## Crystals of space group R3m that contain carbon: calculated elastic constant C11, elastic constant C13 and formation energy

The following table reports the elastic constant C11, elastic constant C13 and formation energy of 13 crystals of space group R3m that contain carbon. All values were computed at the PET-OMat-S level with UPET 0.3.1.

```
crystal    C11 (GPa)  C13 (GPa)  formation energy (eV/atom)
Al4SiC2          178         54                        0.16
ZrHfAl4C5        365         80                       -0.44
Zn2Ga2C3         184         85                        0.80
VGaGeC           117         84                        0.45
Ge2Pb5C3          72         15                        1.05
Al4GeC2          195         58                        0.11
Ge2Sn3C9         243         37                        0.99
ZrVSiC           230        113                       -0.51
TiWSiC           224        159                       -0.36
GaMo2C           279        148                       -0.15
GeSnC12          544         39                        0.85
HfAlSiC          257         86                       -0.27
Si3GePbC5        350         55                        0.36
```

The formation energy ranges from -0.51 eV/atom for ZrVSiC to 1.05 eV/atom for Ge2Pb5C3. The data indicate an inverse tendency: where the elastic constant C13 is higher, the formation energy is mostly lower. An exception is Zn2Ga2C3: its elastic constant C13 (85 GPa) is higher than that of Al4SiC2 (54 GPa), yet its formation energy (0.80 eV/atom) is higher than that of Al4SiC2 (0.16 eV/atom). GaMo2C and ZrHfAl4C5 likewise do not follow the tendency. With 148 GPa, the elastic constant C13 of GaMo2C is higher than the 80 GPa of ZrHfAl4C5, but its formation energy (-0.15 eV/atom) is higher than that of ZrHfAl4C5 (-0.44 eV/atom). Although Zn2Ga2C3 and HfAlSiC have nearly the same elastic constant C13 (85 GPa and 86 GPa), their formation energy differs markedly (0.80 eV/atom and -0.27 eV/atom). For the 6 crystals that contain germanium, the mean formation energy amounts to 0.64 eV/atom. The remaining crystals average -0.11 eV/atom. These results do not imply that all of the crystals can be prepared. Calculations of this kind are silent on that question, and some of the structures are hypothetical.